# Point defects in crystals that contain aluminium: calculated change in volume per atom, maximum gap near the Fermi level and distance to the site's neighbours

For 6 point defects in crystals that contain aluminium, the change in volume per atom, maximum gap near the Fermi level and distance to the site's neighbours were calculated with revTPSS using VASP 6.6.1, and the values are given below.

| crystal | crystal structure | defect | change in volume (%) | max. gap near the Fermi level (eV) | mean distance to neighbours (Å) |
|---|---|---|---|---|---|
| Al3Ga2As3P2 | Cm | 16.7% Si | −1.0 | 1.3 | 2.367 |
| Al5AsP4 | R3m | 6.67% Ge | 0.1 | 1.1 | 2.420 |
| Al5InSb6 | C222 | Hg-doped, cell of 24 atoms | 0.9 | 0.9 | 2.789 |
| AlBN2 | C222 | C-doped, +3% biaxial strain in the (110) plane, cell of 32 atoms | 0.8 | 1.6 | 1.695 |
| AlAgO2 | P6_3/mmc | 25% As | 5.7 | 0.8 | 2.130 |
| Al3Ga3AsP5 | P1 | Pb-doped, cell of 36 atoms | 2.5 | 1.1 | 2.699 |

Where the change in volume per atom is larger, the maximum gap near the Fermi level is mostly smaller. One exception is given by C-doped AlBN2, whose change in volume per atom (0.8 %) is larger than that of Al3Ga2As3P2 with 16.7% Si (−1.0 %) while its maximum gap near the Fermi level (1.6 eV) is larger than that of Al3Ga2As3P2 with 16.7% Si (1.3 eV).